For this exercise we computed the substitution energy and change in volume per atom of 16 point defects in crystals that contain selenium with PBEsol, using VASP, and collected the results in the following table.

| crystal | crystal structure | defect | substitution energy (eV) | change in volume (%) |
|---|---|---|---|---|
| Hg2SeS | P3m1 | Ga-doped, cell of 36 atoms | −0.700 | −0.68 |
| Hg2TeSe | R3m | In-doped, cell of 28 atoms | −0.331 | 0.69 |
| Cd3Hg3Se5S | P3m1 | Br-doped, cell of 36 atoms | 0.090 | 1.47 |
| Cu2ZnSnSe4 | I-42m | Br-doped, cell of 32 atoms | 0.245 | 1.43 |
| VTl3Se4 | I-43m | I-doped, cell of 32 atoms | 0.387 | 1.84 |
| GeSnTeSe | R3m | P-doped, cell of 28 atoms | 0.721 | −3.18 |
| PdSeS | P2_1/c | I-doped, cell of 24 atoms | 0.774 | 5.09 |
| CaSe | rock salt | Te-doped, cell of 32 atoms | 0.993 | 1.46 |
| Sn3TeSe2 | P-3m1 | Bi-doped, cell of 24 atoms | 1.006 | −0.20 |
| CdPbTeSe | R3m | As-doped, +3% biaxial strain in the (0001) plane, cell of 28 atoms | 1.123 | −1.56 |
| Pb3Se2S | I4/mmm | As-doped, cell of 30 atoms | 1.599 | −0.91 |
| Cd2SeS | R-3m | As-doped, cell of 28 atoms | 1.809 | 0.80 |
| Cd3TeSe2 | P2_1 | P-doped, cell of 24 atoms | 1.853 | −1.33 |
| Sc2Sb2Te5Se | Cm | Si-doped, cell of 30 atoms | 3.318 | 6.16 |
| Mg6SeS5 | P3m1 | Sb-doped, cell of 48 atoms | 3.361 | 1.00 |
| TaCu2AgSe4 | P-42m | Sn-doped, cell of 32 atoms | 3.476 | 0.04 |

As for the change in volume per atom, the two ends of the range are marked by Si-doped Sc2Sb2Te5Se with 6.16 % and by P-doped GeSnTeSe with −3.18 %. For this set of crystals, the change in volume per atom neither rises nor falls in any recognisable way with the substitution energy. Si-doped Sc2Sb2Te5Se and Sb-doped Mg6SeS5 have nearly equal substitution energies, 3.318 eV and 3.361 eV, yet quite different changes in volume per atom, 6.16 % and 1.00 %.

The defect energies are for neutral defects, with atoms exchanged with the pure elements.